Calculations with PBE, carried out in the unnamed code, give the density and volume per atom of the 12 crystals that contain sulfur listed below. Unlike the other columns, the mean atomic mass is not calculated but follows directly from the formula.

| crystal | structure | density (g/cm³) | volume per atom (Å³) | mean atomic mass (u) |
|---|---|---|---|---|
| Cd2S5 | Imm2 | 3.1 | 29.1 | 55.0 |
| BiS7 | R-3 | 3.5 | 25.7 | 54.2 |
| ZnCd3SO | P6mm | 3.7 | 33.5 | 75.1 |
| Sc6WS | Pm-3m | 4.6 | 22.0 | 60.7 |
| ZrSb2S4 | I4/mmm | 4.6 | 23.7 | 66.1 |
| Sn3PbS4 | Cmmm | 5.6 | 25.6 | 86.4 |
| Sb3S | P6_3/mmc | 6.6 | 25.2 | 99.3 |
| Tl3S2 | P-3m1 | 7.5 | 30.0 | 135.5 |
| Hf3SnS4 | R-3m | 8.6 | 19.0 | 97.8 |
| WS | P4/nmm | 11.3 | 15.8 | 108.0 |
| PtS | rock salt | 11.7 | 16.1 | 113.6 |
| Pt3S2 | P-3m1 | 13.2 | 16.4 | 129.9 |

Where the volume per atom is larger, the density is mostly lower. Tl3S2 and Sc6WS run against this tendency: the volume per atom of Tl3S2 is larger (30.0 Å³ against 22.0 Å³), yet its density is higher (7.5 g/cm³ against 4.6 g/cm³). In the comparison of Tl3S2 and Sc6WS, the larger volume per atom belongs to Tl3S2, yet so does the higher density. Its atoms are heavier on average (135.5 u against 60.7 u), and that accounts for the difference. Further, the density of ZnCd3SO (3.7 g/cm³) is higher than that of Cd2S5 (3.1 g/cm³), even though ZnCd3SO has the larger volume per atom of the two, with 33.5 Å³ against 29.1 Å³. Since density is mean atomic mass divided by volume per atom, a larger volume can be offset by heavier atoms. This is what happens for ZnCd3SO, whose atoms average 75.1 u against 55.0 u for Cd2S5, which makes ZnCd3SO the denser crystal. ZnCd3SO has the largest volume per atom in the table, 33.5 Å³, and WS the smallest volume per atom, 15.8 Å³.